I've put the maximum shift of a host atom, outward shift of the neighbours and defect formation energy of 14 point defects in crystals that contain arsenic into the table below. The figures come from SevenNet-0 calculations run in SevenNet.

<table>
<tr><th>crystal</th><th>crystal structure</th><th>defect</th><th>max. shift of a host atom (Å)</th><th>mean outward shift of neighbours (Å)</th><th>defect formation energy (eV)</th></tr>
<tr><td>Al2InSb2As</td><td>I-4m2</td><td>As vacancy, cell of 29 atoms</td><td>0.5</td><td>-0.478</td><td>2.9</td></tr>
<tr><td>Ga5SbAs4</td><td>R3m</td><td>As vacancy (site 4 of 4), cell of 29 atoms</td><td>0.5</td><td>-0.262</td><td>2.6</td></tr>
<tr><td>InAs</td><td>zinc blende</td><td>In vacancy, cell of 31 atoms</td><td>0.3</td><td>-0.323</td><td>1.3</td></tr>
<tr><td>Al3GaSb3As</td><td>R3m</td><td>Ga vacancy, cell of 31 atoms</td><td>0.3</td><td>-0.217</td><td>1.2</td></tr>
<tr><td>Al4GaSbAs4</td><td>R3m</td><td>Al vacancy (site 2 of 4), cell of 29 atoms</td><td>0.3</td><td>-0.211</td><td>2.1</td></tr>
<tr><td>In3AsP2</td><td>Imm2</td><td>P-on-In antisite (next to 1 As and 3 P), cell of 30 atoms</td><td>0.2</td><td>-0.216</td><td>1.1</td></tr>
<tr><td>Al4GaAsP4</td><td>Cm</td><td>Al-on-P antisite (site 2 of 4), cell of 30 atoms</td><td>0.2</td><td>0.187</td><td>2.8</td></tr>
<tr><td>Ga2Rh5As</td><td>Pbam</td><td>Rh-on-Ga antisite, cell of 32 atoms</td><td>0.2</td><td>0.036</td><td>1.9</td></tr>
<tr><td>GaIn4As5</td><td>R3m</td><td>Ga-on-In antisite (site 1 of 4), cell of 30 atoms</td><td>0.1</td><td>-0.138</td><td>-0.2</td></tr>
<tr><td>ZnGeAsN</td><td>P3m1</td><td>As-on-Ge antisite, cell of 36 atoms</td><td>0.1</td><td>0.145</td><td>0.4</td></tr>
<tr><td>In2SbAs</td><td>P3m1</td><td>In-on-As antisite, cell of 36 atoms</td><td>0.1</td><td>0.107</td><td>1.0</td></tr>
<tr><td>NaCuAs</td><td>P6_3/mmc</td><td>Cu vacancy, cell of 23 atoms</td><td>0.1</td><td>-0.075</td><td>1.0</td></tr>
<tr><td>GaInAs2</td><td>R3m</td><td>As-on-Ga antisite, cell of 28 atoms</td><td>0.1</td><td>0.042</td><td>1.2</td></tr>
<tr><td>GaIn3Sb3As</td><td>Pmm2</td><td>In-on-Sb antisite (site 2 of 3), cell of 32 atoms</td><td>0.1</td><td>-0.015</td><td>0.8</td></tr>
</table>

Broadly, the larger the maximum shift of a host atom, the smaller the outward shift of the neighbours, though the rule is not strict. The trend breaks down for the Al-on-P antisite in Al4GaAsP4 and the Ga-on-In antisite in GaIn4As5. Although the Al-on-P antisite in Al4GaAsP4 has the larger maximum shift of a host atom of the two (0.2 Å and 0.1 Å), its outward shift of the neighbours is larger than that of the Ga-on-In antisite in GaIn4As5 (0.187 Å and -0.138 Å). The Al-on-P antisite in Al4GaAsP4 has the largest outward shift of the neighbours in the table, at 0.187 Å, and the As vacancy in Al2InSb2As the smallest, at -0.478 Å. For clarity, the defects are neutral and their energies assume atoms are exchanged with the pure elements.